Density of states near the Fermi level and distance to the site's neighbours in point defects in crystals that contain carbon, calculated values

PBEsol calculations in VASP supply the density of states near the Fermi level and distance to the site's neighbours for the 9 point defects in crystals that contain carbon of this table.

| crystal | crystal structure | defect | DOS within 0.4 eV of the Fermi level (states/eV per atom) | mean distance to neighbours (Å) |
|---|---|---|---|---|
| Si5GeC4 | Cm | 12.5% N | 0.14 | 1.9261 |
| TiNbAlC | P-3m1 | W-doped, cell of 32 atoms | 0.36 | 2.0920 |
| AlInFe6C2 | Fm-3m | 8.33% Hf | 0.99 | 2.1110 |
| ZrVC2 | R-3m | Ta-doped, cell of 28 atoms | 0.40 | 2.1822 |
| Ti3NbC4 | Pmmm | 6.25% B | 0.25 | 2.2062 |
| Ti2C | Fd-3m | 25% S | 0.82 | 2.2873 |
| WMoC | Pnc2 | 25% F | 0.63 | 2.2909 |
| Zr2CN | P4/mmm | 8.33% Hf | 0.25 | 2.3028 |
| Ti2CN | R-3m | 25% Pb | 0.19 | 2.6272 |

Of the crystals listed, Ti2CN with 25% Pb has the largest distance to the site's neighbours, at 2.6272 Å, and Si5GeC4 with 12.5% N the smallest, at 1.9261 Å. The density of states near the Fermi level and the distance to the site's neighbours vary here without a clear connection.